## Mean nearest-neighbour distance, work function and density of states near the Fermi level across a set of films that contain niobium

We start from 13 films that contain niobium. For each of them the table gives the mean nearest-neighbour distance, work function and density of states near the Fermi level, calculated at the r2SCAN level with VASP 6.6.1.

<table>
<tr><th>crystal</th><th>crystal structure</th><th>film</th><th>mean nearest-neighbour distance (Å)</th><th>work function (eV)</th><th>DOS within 0.2 eV of the Fermi level (states/eV per atom)</th></tr>
<tr><td>NbNi3(100)</td><td>Pmmn</td><td>6.3 Å</td><td>2.49</td><td>4.73</td><td>0.466</td></tr>
<tr><td>NbMo(110)</td><td>CsCl type</td><td>6.8 Å</td><td>2.75</td><td>4.59</td><td>1.074</td></tr>
<tr><td>TaNbSe8(100)</td><td>P422</td><td>5.9 Å</td><td>2.41</td><td>4.32</td><td>0.270</td></tr>
<tr><td>Ta2NbP3(10-10)</td><td>P-62m</td><td>19.7 Å</td><td>2.51</td><td>4.28</td><td>0.268</td></tr>
<tr><td>NbWSi4(100)</td><td>Cmmm</td><td>9.1 Å</td><td>2.58</td><td>4.14</td><td>0.494</td></tr>
<tr><td>NbP(11-20)</td><td>WC type</td><td>6.6 Å</td><td>2.47</td><td>4.03</td><td>0.592</td></tr>
<tr><td>Nb2Cr2CN(110)</td><td>P4mm</td><td>6.4 Å</td><td>2.04</td><td>3.99</td><td>0.505</td></tr>
<tr><td>Ta3NbC4(010)</td><td>C2/m</td><td>7.9 Å</td><td>2.14</td><td>3.86</td><td>0.441</td></tr>
<tr><td>TaNb3O8(010)</td><td>Cmmm</td><td>7.0 Å</td><td>1.94</td><td>3.81</td><td>0.520</td></tr>
<tr><td>TiNbC2(11-20)</td><td>R-3m</td><td>7.7 Å</td><td>2.12</td><td>3.81</td><td>0.318</td></tr>
<tr><td>HfNbO4(100)</td><td>P-42_1m</td><td>4.8 Å</td><td>1.91</td><td>3.73</td><td>0.384</td></tr>
<tr><td>NbC(001)</td><td>rock salt</td><td>11.1 Å</td><td>2.18</td><td>3.65</td><td>0.342</td></tr>
<tr><td>Hf2NbC3(001)</td><td>I4/mmm</td><td>13.6 Å</td><td>2.22</td><td>3.47</td><td>0.185</td></tr>
</table>

The work function ranges from 3.47 eV for Hf2NbC3(001) to 4.73 eV for NbNi3(100). Crystals with a larger mean nearest-neighbour distance mostly have a larger work function as well, although this is a tendency rather than a strict rule.

A counterexample is found in Hf2NbC3(001) and Nb2Cr2CN(110): 2.22 Å against 2.04 Å in mean nearest-neighbour distance, so Hf2NbC3(001) has the larger mean nearest-neighbour distance, but 3.47 eV against 3.99 eV in work function, so its work function is smaller. Split the table into the 5 crystals that contain carbon and the rest. The mean work function is 3.76 eV in the first group and 4.20 eV in the second.